## Crystals that contain titanium: volume per atom, minimum optical phonon frequency and maximum zone-centre phonon frequency without LO shift

Calculations with PBEsol in GPAW provide the volume per atom, minimum optical phonon frequency and maximum zone-centre phonon frequency without LO shift of 7 crystals that contain titanium, which are given in the table below. The column with the mean atomic mass requires no calculation, since it is determined by the formula alone.

| crystal | structure | volume per atom (Å³) | min. optical phonon at Γ (cm⁻¹) | max. phonon at Γ, no LO shift (cm⁻¹) | mean atomic mass (u) |
|---|---|---|---|---|---|
| NaTi2PC | P4mm | 18.628 | 105 | 605 | 32.34 |
| TiTaSi | half-Heusler | 18.802 | 142 | 288 | 85.63 |
| TiS | WC type | 14.339 | 347 | 389 | 39.96 |
| TiSi3Ge4 | P-43m | 22.416 | 66 | 366 | 52.83 |
| TiSi2 | Fddd | 13.848 | 188 | 442 | 34.68 |
| TiGe2O6 | C2 | 15.186 | 93 | 955 | 32.12 |
| TiMoC | P3m1 | 12.303 | 179 | 674 | 51.94 |

In general, a higher minimum optical phonon frequency goes together with a smaller volume per atom. TiTaSi and TiGe2O6 form an exception: with minimum optical phonon frequency values of 142 cm⁻¹ and 93 cm⁻¹, the volume per atom of TiTaSi (18.802 Å³) is larger than that of TiGe2O6 (15.186 Å³). Averaged over the 3 crystals that contain silicon, the volume per atom is 18.355 Å³. For the remaining crystals the mean is 15.114 Å³.